Here we compare 10 oxygen-doped crystals by their distance to the site's neighbours, substitution energy and change in volume per atom. The values are not measured but calculated, with MACE-MPA-0 in MACE 0.3.16.

| crystal | crystal structure | defect | mean distance to neighbours (Å) | substitution energy (eV) | change in volume (%) |
|---|---|---|---|---|---|
| Ba3NaN | P6_3/mmc | O-doped, cell of 30 atoms | 2.7874 | -3.643 | -1.894 |
| AcN | wurtzite | O-doped, cell of 48 atoms | 2.5570 | -3.815 | -1.291 |
| TaNbC2 | R-3m | O-doped, cell of 28 atoms | 2.3738 | -2.349 | 0.666 |
| Y2ScAlN4 | R-3m | O-doped, cell of 32 atoms | 2.3567 | -3.197 | -0.125 |
| HfN | NiAs type | O-doped, cell of 48 atoms | 2.3224 | -1.525 | 0.064 |
| ScN | rock salt | O-doped, cell of 32 atoms | 2.2964 | -3.413 | -0.561 |
| Ti2AlC | P6_3/mmc | O-doped, cell of 32 atoms | 2.1323 | -3.256 | -0.715 |
| ScAl2GaN4 | Pm | O-doped, +3% biaxial strain in the (010) plane, cell of 32 atoms | 2.1054 | -2.330 | 0.072 |
| CdSiN2 | Pna2_1 | O-doped, cell of 32 atoms | 1.7912 | -2.432 | 0.481 |
| NaLiAsPN4 | I-4 | O-doped, cell of 32 atoms | 1.7529 | -2.442 | 1.966 |

As a rule, though not always, the crystals whose substitution energy is higher are also those whose change in volume per atom is larger. An exception is O-doped HfN: its substitution energy is higher than that of O-doped NaLiAsPN4 (-1.525 eV against -2.442 eV), yet its change in volume per atom is smaller (0.064 % against 1.966 %). Of all the crystals listed, O-doped HfN has the highest substitution energy (-1.525 eV) and O-doped AcN the lowest (-3.815 eV).

All defects considered here are neutral. Their energies are given for atoms exchanged with the pure elements.